# Minimum direct gaps across crystals of three elements

The rows hold 8 crystals of three elements. Their minimum direct gaps are calculated values, obtained with HSE06 in VASP. rev-vdW-DF2 was used for the relaxation that preceded these calculations. The mean atomic mass is not a calculated result. It follows from the formula.

| crystal | mean atomic mass (u) | minimum direct gap (eV) |
|---|---|---|
| WMoTe4 (P-6m2) | 131.70 | 1.40 |
| Lu2Ge2Te5 (P-3m1) | 125.91 | 1.22 |
| Cd2Bi2Se5 (P-3m1) | 115.29 | 0.90 |
| WMo3Se8 (Pmm2) | 91.95 | 1.63 |
| Sn5Se6S4 (P-3m1) | 79.71 | 1.39 |
| PtSn4S10 (P-3m1) | 66.03 | 2.20 |
| Al3B5P8 (Pmm2) | 23.92 | 1.61 |
| AlB2N3 (Fmm2) | 15.10 | 3.68 |

AlB2N3 has the largest minimum direct gap in the table, 3.68 eV. Cd2Bi2Se5 has the smallest minimum direct gap, 0.90 eV. Where the minimum direct gap is larger, the mean atomic mass is mostly lower. Exceptions exist. Take WMoTe4: its minimum direct gap, 1.40 eV, is larger than that of Cd2Bi2Se5, 0.90 eV. Yet its mean atomic mass, 131.70 u, is higher than that of Cd2Bi2Se5, 115.29 u. In minimum direct gap, WMo3Se8 and Al3B5P8 are close, at 1.63 eV and 1.61 eV. In mean atomic mass they are far apart, at 91.95 u and 23.92 u.